The table below collects the change in volume per atom and distance to the site's neighbours of 8 point defects in crystals that contain sulfur, all of them calculated with PBE+D3(BJ) in VASP.

| crystal | crystal structure | defect | change in volume (%) | mean distance to neighbours (Å) |
|---|---|---|---|---|
| W4Se3S5 | Cm | 25% Sb | 6.79 | 2.679 |
| TiS3 | P2_1/m | 25% Sc | 3.02 | 2.607 |
| SnS2 | P6_3mc | 25% As | 1.60 | 2.808 |
| PdS2 | Pbca | 12.5% Au | 0.60 | 2.445 |
| MoS2 | P6_3/mmc | Fe-doped, +2.4% biaxial strain in the (0001) plane, cell of 24 atoms | −0.59 | 2.346 |
| Sn3Se5S | P3m1 | P-doped, cell of 36 atoms | −1.82 | 2.608 |
| ZrSnSe3S | P3m1 | As-doped, −1% biaxial strain in the (0001) plane, cell of 24 atoms | −2.38 | 2.709 |
| HgS | P3_221 | In-doped, cell of 24 atoms | −3.36 | 2.595 |

Of the crystals listed, SnS2 with 25% As has the largest distance to the site's neighbours, 2.808 Å, and Fe-doped MoS2 the smallest, at 2.346 Å. In this table the distance to the site's neighbours does not follow the change in volume per atom in any evident manner. A mean distance to the site's neighbours of 2.708 Å is found for the 3 crystals that contain tin, and of 2.534 Å for the rest.